For 7 point defects in crystals that contain oxygen, the distance to the site's neighbours, density of states near the Fermi level and change in volume per atom were calculated with HSE06, using the unnamed code, and are listed below.

\begin{tabular}{lrrrrr}
\hline
crystal & crystal structure & defect & mean distance to neighbours (Å) & DOS within 0.4 eV of the Fermi level (states/eV per atom) & change in volume (\%) \\
\hline
Sc6In2O & Fm-3m & Cd-doped, cell of 36 atoms & 3.18 & 0.822 & -0.09 \\
RuO2 & P4\_2/mnm & Zr-doped, cell of 24 atoms & 2.06 & 0.236 & 3.42 \\
Ti2O3 & R-3c & 16.7\% F & 2.27 & 0.206 & 1.72 \\
Sr2Cu3O5 & Cmmm & S-doped, cell of 40 atoms & 2.11 & 0.169 & 2.03 \\
Sr6TaO8 & Fm-3m & Na-doped, cell of 30 atoms & 2.61 & 0.143 & -2.21 \\
BaRuO3 & P6\_3/mmc & Fe-doped, cell of 30 atoms & 2.02 & 0.093 & 1.80 \\
CoPtO2 & R-3m & 14.3\% Ag & 2.09 & 0.049 & 1.07 \\
\hline
\end{tabular}

- The distance to the site's neighbours is largest for Cd-doped Sc6In2O, at 3.18 Å, and smallest for Fe-doped BaRuO3, at 2.02 Å.
- The distance to the site's neighbours and the change in volume per atom tend to move in opposite directions: where the distance to the site's neighbours is larger, the change in volume per atom is mostly smaller.
- Cd-doped Sc6In2O and Na-doped Sr6TaO8 depart from this tendency. The distance to the site's neighbours of Cd-doped Sc6In2O is larger (3.18 Å against 2.61 Å), but its change in volume per atom is larger (-0.09 % against -2.21 %).
- A similar distance to the site's neighbours does not imply a similar change in volume per atom: Zr-doped RuO2 has 2.06 Å and 3.42 %, CoPtO2 with 14.3% Ag has 2.09 Å and 1.07 %.